## Calculated lattice parameter c and density of crystals of space group I4/mcm that contain sulfur

I calculated the lattice parameter c and density of 13 crystals of space group I4/mcm that contain sulfur with r2SCAN in the unnamed code and list the results in the table below.

| crystal | c (Å) | density (g/cm³) |
|---|---|---|
| HgPbS2 | 6.987 | 8.50 |
| TlS | 6.901 | 7.34 |
| CdPbS2 | 6.870 | 7.00 |
| ZnPbS2 | 6.498 | 6.64 |
| PbS2 | 7.549 | 6.30 |
| InTlS2 | 6.699 | 6.09 |
| BePbS2 | 6.074 | 6.02 |
| InAgS2 | 6.502 | 5.63 |
| MgPbS2 | 6.670 | 5.59 |
| InS | 6.610 | 4.76 |
| CsInS2 | 6.945 | 4.22 |
| RbInS2 | 6.792 | 3.97 |
| KInS2 | 6.718 | 3.53 |

No consistent trend links the lattice parameter c to the density among these crystals. Although the lattice parameter c of MgPbS2 (6.670 Å) is close to that of KInS2 (6.718 Å), their densities differ markedly, at 5.59 g/cm³ and 3.53 g/cm³.